For 10 crystals of two elements, the band gaps were calculated with SCAN in VASP and are given in the table. All structures had been relaxed with PBEsol before the values were calculated. Unlike the other values, the mean atomic mass is obtained from the formula alone.

| crystal | structure | mean atomic mass (u) | band gap (eV) |
|---|---|---|---|
| SiO2 | P4_12_12 | 20.03 | 6.1 |
| Ga2O3 | C2/m | 37.49 | 2.8 |
| Ta2O5 | I4/mmm | 63.13 | 2.0 |
| SiGe | Pbcm | 50.36 | 0.5 |
| Sr2Sn | Pnma | 97.98 | 0.2 |
| TeO2 | rutile | 53.20 | 0.0 |
| AgPt3 | Cu3Au type | 173.28 | 0.0 |
| VW3 | Cmmm | 150.62 | 0.0 |
| Ge7Sn3 | R3m | 86.45 | 0.0 |
| ReO3 | ReO3 type | 58.55 | 0.0 |

The 5 crystals that contain oxygen have a mean band gap of 2.2 eV, the others one of 0.1 eV. Where the mean atomic mass is higher, the band gap is usually smaller. This does not hold for Sr2Sn and TeO2. The mean atomic mass of Sr2Sn is higher, 97.98 u against 53.20 u, while its band gap is larger, 0.2 eV against 0.0 eV.